**Results for crystals that contain tantalum: density, formation energy and mean nearest-neighbour distance**

For 15 crystals that contain tantalum, the density, formation energy and mean nearest-neighbour distance were calculated with PBEsol in VASP. The results are given in the following table. It should be kept in mind that the mean atomic mass follows from the composition and was not calculated.

```
crystal        structure  density (g/cm³)  formation energy (eV/atom)  mean nearest-neighbour distance (Å)  mean atomic mass (u)
Ba2ScTaO6           Pmm2             7.17                     -3.2711                               2.1554                 59.66
Na3TaNb2O9          Cmmm             5.23                     -2.6274                               2.1293                 38.65
Na3Ta2NbB2O12       Amm2             4.82                     -2.6010                               1.8243                 36.87
ScTaNO             P-6m2             9.89                     -1.9703                               2.1996                 63.98
TaNbW2S2O6            Cm             8.55                     -1.7846                               2.0541                 66.80
HfTaNb5N7             Cm            10.26                     -1.3248                               2.1628                 65.86
Ta5NbN3               Cm            14.61                     -1.0745                               2.1382                115.52
TaNb2CN2            Imm2            10.50                     -1.0373                               2.1652                 67.80
Ta5MoC6             C2/m            13.69                     -0.5457                               2.2053                 89.40
TaPtSi2           P4/mmm            12.47                     -0.4686                               2.6557                108.05
TiTaAl3Co3         P-4m2             7.65                     -0.2562                               2.6090                 60.82
Ti2Ta2NbNi5       P4/mmm            10.42                     -0.2428                               2.6225                 84.40
Ti2TaMo3            Cmmm             9.92                     -0.0858                               2.6656                 94.09
TaNbW5Mo             R3m            16.66                     -0.0716                               2.7242                161.13
TiTa                Pmmn            10.99                      0.1128                               2.7401                114.41
```

In general, crystals with a larger mean nearest-neighbour distance also have a higher formation energy, although the relation is not strict. The tendency is not followed by Ba2ScTaO6 and TaNbW2S2O6. Here Ba2ScTaO6 has the larger mean nearest-neighbour distance, 2.1554 Å compared with 2.0541 Å, while its formation energy of -3.2711 eV/atom is lower than the value of -1.7846 eV/atom for TaNbW2S2O6. At 2.7401 Å, the mean nearest-neighbour distance of TiTa is the largest in this set. That of Na3Ta2NbB2O12, at 1.8243 Å, is the smallest.